**Elemental crystals, calculated elastic constant C44, elastic constant C12, transverse speed of sound and Young's modulus**

The table below lists the elastic constant C44, elastic constant C12, transverse speed of sound and Young's modulus of 9 elemental crystals, calculated with revTPSS in VASP.

| crystal | C44 (GPa) | C12 (GPa) | transverse speed of sound (km/s) | Young's modulus (GPa) |
|---|---|---|---|---|
| W (bcc) | 161.00 | 217.25 | 2.9 | 420.25 |
| Ni (fcc) | 160.65 | 196.77 | 3.5 | 297.01 |
| Fe (bcc) | 118.58 | 176.18 | 3.4 | 259.71 |
| Au (fcc) | 45.27 | 165.62 | 1.3 | 84.95 |
| Cu (fcc) | 106.57 | 156.06 | 2.7 | 178.08 |
| C (diamond) | 566.50 | 135.66 | 12.1 | 1120.34 |
| Ti (fcc) | 66.79 | 102.36 | 3.0 | 114.17 |
| Si (diamond) | 74.67 | 62.64 | 5.2 | 152.56 |
| Sn (diamond) | 25.14 | 32.56 | 1.9 | 52.26 |

Crystals with a higher Young's modulus mostly had a higher transverse speed of sound as well, though not in every case. The trend did not hold for W and Si: W had the higher Young's modulus (420.25 GPa, against 152.56 GPa for Si), but its transverse speed of sound, 2.9 km/s, was lower than that of Si, 5.2 km/s. The 3 crystals that have the diamond structure had a mean transverse speed of sound of 6.4 km/s, the others one of 2.8 km/s.